This table lists the lattice parameter a, density and density of states near the Fermi level of 9 crystals of space group Pmc2_1 that contain nickel, calculated with PBEsol in GPAW.

```json
[
  {"crystal": "NiPtSi2", "a (Å)": 3.455, "density (g/cm³)": 9.6, "DOS within 0.2 eV of the Fermi level (states/eV per atom)": 0.23},
  {"crystal": "NiIrGe2", "a (Å)": 3.520, "density (g/cm³)": 11.5, "DOS within 0.2 eV of the Fermi level (states/eV per atom)": 0.31},
  {"crystal": "FeNiB2", "a (Å)": 3.042, "density (g/cm³)": 7.3, "DOS within 0.2 eV of the Fermi level (states/eV per atom)": 0.33},
  {"crystal": "NiIrSiGe", "a (Å)": 3.422, "density (g/cm³)": 10.6, "DOS within 0.2 eV of the Fermi level (states/eV per atom)": 0.34},
  {"crystal": "GaNi2As", "a (Å)": 3.520, "density (g/cm³)": 8.2, "DOS within 0.2 eV of the Fermi level (states/eV per atom)": 0.34},
  {"crystal": "CoNiGe2", "a (Å)": 3.373, "density (g/cm³)": 8.4, "DOS within 0.2 eV of the Fermi level (states/eV per atom)": 0.35},
  {"crystal": "NiPdPtSi", "a (Å)": 2.750, "density (g/cm³)": 11.9, "DOS within 0.2 eV of the Fermi level (states/eV per atom)": 0.56},
  {"crystal": "ZrNiGe2", "a (Å)": 3.042, "density (g/cm³)": 7.6, "DOS within 0.2 eV of the Fermi level (states/eV per atom)": 0.56},
  {"crystal": "TiAl2Ni", "a (Å)": 4.315, "density (g/cm³)": 4.7, "DOS within 0.2 eV of the Fermi level (states/eV per atom)": 0.77}
]
```

For this set, the lattice parameter a and the density look largely unrelated.